**Calculated maximum gap near the Fermi level and defect formation energy of point defects in crystals that contain phosphorus**

Calculations with PBEsol in VASP 6.6.1 give the maximum gap near the Fermi level and defect formation energy of the 9 point defects in crystals that contain phosphorus collected in the table.

```
crystal     crystal structure                                                                   defect  max. gap near the Fermi level (eV)  defect formation energy (eV)
Al3In3AsP5               P3m1                                        As interstitial, cell of 37 atoms                               0.310                          2.40
SrCaPBr                P4/mmm                                        Br interstitial, cell of 33 atoms                               0.344                         -0.76
Ga3As2P                  Imm2                P-on-Ga antisite (next to 3 As and 1 P), cell of 30 atoms                               0.405                          2.52
Al4SbAs2P                Pmm2                                       Sb-on-P antisite, cell of 32 atoms                               0.549                          1.14
Al3GaInP5                 R3m                                         H interstitial, cell of 31 atoms                               0.611                          1.56
GaInP2                    R3m                      P vacancy (next to 3 Ga and 1 In), cell of 27 atoms                               0.635                          3.07
AlP                     I-4m2  H interstitial, −2% biaxial strain in the (001) plane, cell of 33 atoms                               0.831                          1.85
AlGa5As4P2                 R3                       Al-on-Ga antisite (next to 4 As), cell of 24 atoms                               0.853                         -0.23
AlGaAsP                  Pmm2                                       As-on-P antisite, cell of 32 atoms                               1.130                          0.22
```

In this table, maximum gap near the Fermi level and defect formation energy show no clear relation to each other. Of all the crystals listed, the As-on-P antisite in AlGaAsP has the largest maximum gap near the Fermi level (1.130 eV) and the As interstitial in Al3In3AsP5 the smallest (0.310 eV). The defect energies are for neutral defects, with atoms exchanged with the pure elements.